Below are calculated values for 10 crystals of four elements. The table gives the volume per atom and minimum direct gap, computed with PBEsol+U in SIESTA. The mean atomic mass comes from the formula, not from the calculations.

```
crystal     structure  volume per atom (Å³)  minimum direct gap (eV)  mean atomic mass (u)
Zr2HfTiSe8      I-42m                  23.4                    0.410                  86.7
ZrTiPb2O6        P4mm                  13.4                    2.346                  64.9
Zr2HfTiS8       I-42m                  19.9                    0.733                  55.4
Ba2TiSnO6        P4mm                  13.6                    2.610                  53.7
Ba3Ti2SnO9       Cmmm                  13.3                    2.636                  51.4
Zr2HfTiO8       P-4m2                  10.8                    2.740                  44.7
Sr2ZrTiO6        Pmm2                  13.2                    2.670                  41.0
CaTi2SnO6      P4/mmm                  11.8                    2.045                  35.1
Ca2TiSnO6        P4mm                  12.7                    2.965                  34.3
Li2TiMoO6         R-3                  10.1                    1.972                  25.4
```

The mean atomic mass and the volume per atom tend to rise together. A higher mean atomic mass usually comes with a larger volume per atom. Compare Zr2HfTiO8 with Ca2TiSnO6. The mean atomic mass is 44.7 u for Zr2HfTiO8 and 34.3 u for Ca2TiSnO6. The volume per atom is 10.8 Å³ for Zr2HfTiO8 and 12.7 Å³ for Ca2TiSnO6, so it is smaller for the crystal with the higher mean atomic mass. Of the crystals in the table, 3 contain hafnium. They average 18.0 Å³ in volume per atom. The remaining crystals average 12.6 Å³. Zr2HfTiSe8 has the largest volume per atom in the table, 23.4 Å³. Li2TiMoO6 has the smallest, 10.1 Å³.